A comparison of elastic constant C11 and lattice parameter c in crystals of space group I-4 that contain oxygen

The table below lists the elastic constant C11 and lattice parameter c of 7 crystals of space group I-4 that contain oxygen, calculated with r2SCAN in VASP 6.6.1.

| crystal | C11 (GPa) | c (Å) |
|---|---|---|
| AlSbO4 | 44.02 | 7.9037 |
| BeTeO4 | 57.20 | 7.3650 |
| AlAsO4 | 58.15 | 7.5700 |
| GaPO4 | 62.69 | 7.4305 |
| BeSO4 | 88.45 | 6.9063 |
| AlNO4 | 109.97 | 6.4098 |
| BPO4 | 159.05 | 6.6616 |

Of all entries, BPO4 has the highest elastic constant C11 and AlSbO4 the lowest elastic constant C11, at 159.05 GPa and 44.02 GPa respectively. In the majority of cases, the crystals of higher elastic constant C11 are those of smaller lattice parameter c. AlAsO4 and BeTeO4 go against this tendency. AlAsO4 has the higher elastic constant C11 of the two (58.15 GPa against 57.20 GPa). Yet its lattice parameter c is larger: 7.5700 Å against 7.3650 Å.